The table below lists the shear modulus, formation energy and elastic constant C44 of 13 crystals of space group P4/mmm, calculated with SevenNet-0 in SevenNet 0.13.0.

\begin{tabular}{lrrr}
\hline
crystal & shear modulus (GPa) & formation energy (eV/atom) & C44 (GPa) \\
\hline
Tl2BrF & 6.47 & -1.218 & 3.2 \\
Hg2TeSe & 10.41 & -0.037 & 15.8 \\
TaNbCo2 & 18.99 & -0.085 & 15.4 \\
NaAgO & 26.50 & -0.762 & 16.9 \\
Ta3WMo2 & 41.90 & -0.262 & 38.9 \\
Mn3Al6CoCu2 & 52.06 & -0.330 & 89.6 \\
ZnFeCo2 & 57.42 & -0.035 & 93.0 \\
TaMoC2 & 66.16 & -0.257 & 45.4 \\
Sr2HfRuO6 & 71.75 & -2.575 & 59.6 \\
KSrTi2O6 & 77.18 & -2.743 & 70.5 \\
KYHf2O6 & 82.30 & -3.227 & 61.5 \\
TiNbN2 & 96.38 & -1.355 & 47.5 \\
ZrHfCO & 106.59 & -1.680 & 85.3 \\
\hline
\end{tabular}

Of all entries, ZrHfCO shows the highest shear modulus and Tl2BrF the lowest, with values of 106.59 GPa and 6.47 GPa. The table shows a tendency for the shear modulus to be higher in crystals whose elastic constant C44 is higher.

The comparison of Mn3Al6CoCu2 with TiNbN2 departs from the trend: the elastic constant C44 is 89.6 GPa for Mn3Al6CoCu2 and 47.5 GPa for TiNbN2, but the shear modulus is 52.06 GPa and 96.38 GPa, so Mn3Al6CoCu2 has the lower value. Likewise, ZnFeCo2 has a higher elastic constant C44 than KYHf2O6 (93.0 GPa versus 61.5 GPa), while its shear modulus is lower, at 57.42 GPa against 82.30 GPa.

These calculations leave open whether every crystal listed can be made, and several exist only on paper.